Using Quantum ESPRESSO with WC, we calculated the lattice parameter a, density and band gap for 6 crystals of space group I4_1/amd. The table shows what came out. The mean atomic mass in the table is not a result of the calculations. It follows directly from the formula.

```
crystal,a (Å),density (g/cm³),band gap (eV),mean atomic mass (u)
YVO4,7.118,4.28,2.91,34
YAsO4,7.090,4.77,3.67,38
ZrSiO4,6.617,4.65,4.70,31
HfSiO4,6.570,6.97,5.40,45
Si,4.820,3.06,0.00,28
ZrNbN2,4.477,7.87,0.00,53
```

The density spans from 3.06 g/cm³ for Si to 7.87 g/cm³ for ZrNbN2. The density and the mean atomic mass mostly rise together here. The tendency does not hold everywhere. Compare ZrSiO4 and YVO4: the density is 4.65 g/cm³ for ZrSiO4 and 4.28 g/cm³ for YVO4, while the mean atomic mass is 31 u for ZrSiO4 and 34 u for YVO4, so the mean atomic mass of ZrSiO4 is lower. The lower density of YVO4 compared with ZrSiO4 comes from the space its atoms occupy. Its volume per atom is 13.19 Å³, against 10.92 Å³ for ZrSiO4, and since density is the mean atomic mass over the volume per atom, this outweighs the heavier atoms of YVO4.